The ionisation energy and minimum direct gap were calculated for 11 films that contain germanium. The method is PBE. The program is GPAW 26.7.0. Before these calculations, the structures were relaxed with PBEsol.

```
crystal            crystal structure             film  ionisation energy (eV)  minimum direct gap (eV)
Si3Ge2C(100)                   I-4m2            3.6 Å                    4.27                      0.2
Ge2Sn(11-20)                    P3m1  6.3 Å, H-capped                    4.50                      1.4
Ge2SnTe2Se(11-20)               P3m1            6.3 Å                    4.51                      0.7
Sc2Ge2Te3Se2(010)                 Cm           11.4 Å                    4.68                      0.9
Ge3TeSeS(11-20)                 P3m1            9.9 Å                    4.68                      0.8
GeSnSeS(110)                  Pmc2_1           11.7 Å                    4.75                      1.1
CdGeAs2(110)                   I-42d           16.8 Å                    4.92                      0.6
Si2GeSn(11-20)                  P3m1  4.0 Å, H-capped                    5.33                      2.8
ZnGeN2(010)                   Pna2_1            9.6 Å                    5.98                      1.7
Al2SiGeO7(010)                    Cm           11.8 Å                    6.99                      2.9
SiGeO4(100)                     P2_1            4.4 Å                    8.05                      4.5
```

Crystals with a higher ionisation energy mostly have a larger minimum direct gap. CdGeAs2(110) is an exception. Its ionisation energy is higher than that of Ge2Sn(11-20) (4.92 eV against 4.50 eV). But its minimum direct gap is smaller: 0.6 eV against 1.4 eV. The minimum direct gap is largest for SiGeO4(100) (4.5 eV) and smallest for Si3Ge2C(100) (0.2 eV).